# Calculated work function and density of states near the Fermi level for films that contain zirconium

Here we have 9 films that contain zirconium, and for each one the table lists the work function and density of states near the Fermi level, which we calculated with LDA in CP2K. Before these calculations, the crystal structures had already been relaxed with PBEsol.

\begin{tabular}{lrrrr}
\hline
crystal & crystal structure & film & work function (eV) & DOS within 0.2 eV of the Fermi level (states/eV per atom) \\
\hline
Zr2Fe(101) & I4/mcm & 10.4 Å & 4.03 & 1.22 \\
ZrCoNiSi2(100) & I-4m2 & 5.6 Å & 4.71 & 1.00 \\
ZrVNi4(100) & C2/m & 11.7 Å & 4.93 & 0.80 \\
Zr2AlN(10-10) & P6\_3/mmc & 14.0 Å & 4.01 & 0.61 \\
ZrAs(11-20) & P6\_3/mmc & 3.8 Å & 4.82 & 0.55 \\
Zr3CN2(10-10) & P-3m1 & 5.6 Å & 3.89 & 0.51 \\
ZrTi2N3(110) & I4/mmm & 4.4 Å & 2.84 & 0.49 \\
ZrN(001) & rock salt & 13.7 Å & 2.73 & 0.30 \\
Zr2CN(110) & P4/mmm & 9.2 Å & 3.53 & 0.19 \\
\hline
\end{tabular}

The work function spans from 2.73 eV for ZrN(001) up to 4.93 eV for ZrVNi4(100). Now compare density of states near the Fermi level with work function: crystals with a higher density of states near the Fermi level mostly have a larger work function too.

Against the trend, Zr2Fe(101) has a higher density of states near the Fermi level than ZrVNi4(100), 1.22 states/eV per atom against 0.80 states/eV per atom, and a work function that is smaller, 4.03 eV against 4.93 eV. Take the 5 crystals that contain nitrogen. Their mean work function is 3.40 eV. For the remaining crystals it's 4.62 eV.